## Results for point defects in crystals that contain molybdenum: change in volume per atom and distance to the site's neighbours

I ran EAM calculations in LAMMPS for 9 point defects in crystals that contain molybdenum, and the table gives the resulting change in volume per atom and distance to the site's neighbours.

```
crystal,crystal structure,defect,change in volume (%),mean distance to neighbours (Å)
W7Mo,P-4m2,7.14% Zr,1.4,3.01
WMo,Pmmm,6.25% Zr,0.7,2.78
Ti2Mo5,Fmmm,5% Ta,0.5,2.76
TaWMo2,P2/m,25% Ti,0.4,2.77
W2Mo,I4/mmm,"Ta-doped, cell of 27 atoms",0.4,2.75
Mo,bcc,3.12% Ta,0.3,2.73
WMo5,P2/m,25% Ta,0.3,2.74
WMo3,Cmmm,3.7% Ta,0.3,2.74
ZrMo2,cubic Laves,6.25% W,0.2,2.69
```

The change in volume per atom ranges from 0.2 % for ZrMo2 with 6.25% W to 1.4 % for W7Mo with 7.14% Zr. There is a general tendency for the change in volume per atom to be larger in crystals whose distance to the site's neighbours is larger, with some departures. Compare TaWMo2 with 25% Ti with Ti2Mo5 with 5% Ta. The distance to the site's neighbours is 2.77 Å for TaWMo2 with 25% Ti and 2.76 Å for Ti2Mo5 with 5% Ta, so it is larger for TaWMo2 with 25% Ti, yet the change in volume per atom of TaWMo2 with 25% Ti, 0.4 %, is smaller than the 0.5 % of Ti2Mo5 with 5% Ta.